### Computed Young's modulus and Debye temperature of crystals that contain gallium

The table lists the Young's modulus and Debye temperature of 10 crystals that contain gallium, calculated with PET-OMat-S in UPET. The mean atomic mass column reflects the formula of each crystal, not a computed value.

| crystal | structure | Young's modulus (GPa) | elastic Debye temperature (K) | mean atomic mass (u) |
|---|---|---|---|---|
| Y2AlGa3N6 | P1 | 172.0 | 500 | 41.50 |
| AlGaIn2As3P | Pmm2 | 81.2 | 293 | 72.76 |
| Ga2Ni3Sn2 | C2/m | 107.8 | 299 | 78.99 |
| AlGa4Sb5 | Imm2 | 73.4 | 257 | 91.47 |
| AlGa4InN6 | Cm | 240.2 | 592 | 42.06 |
| AlGaIn2Sb3As | Pmm2 | 60.1 | 227 | 95.82 |
| Ga3In3SbP5 | Pm | 84.4 | 306 | 69.19 |
| GaInAsP | Pmm2 | 84.6 | 299 | 72.61 |
| AlGa3InP5 | R3m | 108.9 | 398 | 50.58 |
| AlGa4InAs5P | Cm | 91.0 | 317 | 68.86 |

At 240.2 GPa, the Young's modulus of AlGa4InN6 is the highest in the set. AlGaIn2Sb3As has the lowest, 60.1 GPa. Crystals with a higher Young's modulus mostly have a higher Debye temperature as well.

Compare Ga2Ni3Sn2 and Ga3In3SbP5. The Young's modulus of Ga2Ni3Sn2 is higher, 107.8 GPa against 84.4 GPa, yet its Debye temperature of 299 K is lower than the 306 K of Ga3In3SbP5. Splitting the table, the 3 crystals that contain antimony give a mean Young's modulus of 72.6 GPa, the remaining ones 126.5 GPa.